### Results for crystals of space group P4/nmm that contain nitrogen: density and lattice parameter a

The table lists density and lattice parameter a for 6 crystals of space group P4/nmm that contain nitrogen, calculated with PBEsol in ABINIT 10.8.3. The formula alone fixes the mean atomic mass, so no calculation enters that column.

```
crystal	density (g/cm³)	a (Å)	mean atomic mass (u)
AlNiBN	5.0	3.36	27.62
TaMoN	13.3	3.06	96.97
TaVN	12.0	3.04	81.97
CaNiBN	4.5	3.48	30.90
TaNbN	12.4	3.12	95.95
LaNiBN	7.3	3.71	55.60
```

Of all entries, TaVN shows the smallest lattice parameter a, 3.04 Å, and LaNiBN the largest lattice parameter a, 3.71 Å. A larger lattice parameter a mostly comes with a lower density. Exceptions exist, among them TaMoN and TaVN. The lattice parameter a of TaMoN is larger (3.06 Å versus 3.04 Å), while its density is higher (13.3 g/cm³ versus 12.0 g/cm³). Of the crystals listed, 3 contain boron. Their mean lattice parameter a is 3.52 Å, that of the others 3.07 Å. Not every crystal here is known to be makeable. Calculations of this kind cannot settle that, and some of the structures exist only on paper.